Table of density of states near the Fermi level, volume per atom and Fermi velocity for crystals of two elements

This table gives the density of states near the Fermi level, volume per atom and Fermi velocity of 10 crystals of two elements. All values were calculated with PBE+D3(BJ) using GPAW 26.7.0.

| crystal | DOS within 0.2 eV of the Fermi level (states/eV per atom) | volume per atom (Å³) | mean Fermi velocity (×10⁵ m/s) |
|---|---|---|---|
| RuS2 (CdI2 type) | 1.19 | 16.1 | 2.472 |
| BiSe (rock salt) | 0.73 | 28.0 | 9.850 |
| IrTe2 (CdI2 type) | 0.57 | 23.5 | 6.096 |
| Al2Cu (antifluorite) | 0.28 | 15.6 | 11.475 |
| GaAs (rock salt) | 0.55 | 18.9 | 9.353 |
| WS3 (ReO3 type) | 0.63 | 25.1 | 5.334 |
| NaS2 (CdI2 type) | 0.80 | 18.6 | 3.566 |
| LaCu2 (P6/mmm) | 0.63 | 20.0 | 5.226 |
| CuCl2 (fluorite) | 1.58 | 18.9 | 1.688 |
| PtTe (rock salt) | 0.52 | 20.9 | 11.365 |

CuCl2 has the highest density of states near the Fermi level in the table, at 1.58 states/eV per atom, while the lowest density of states near the Fermi level, 0.28 states/eV per atom, belongs to Al2Cu. There is a general tendency for the density of states near the Fermi level to be lower when the Fermi velocity is higher. This does not hold for BiSe and IrTe2. Although the Fermi velocity of BiSe is higher (9.850 ×10⁵ m/s compared with 6.096 ×10⁵ m/s), its density of states near the Fermi level of 0.73 states/eV per atom is higher than the 0.57 states/eV per atom of IrTe2.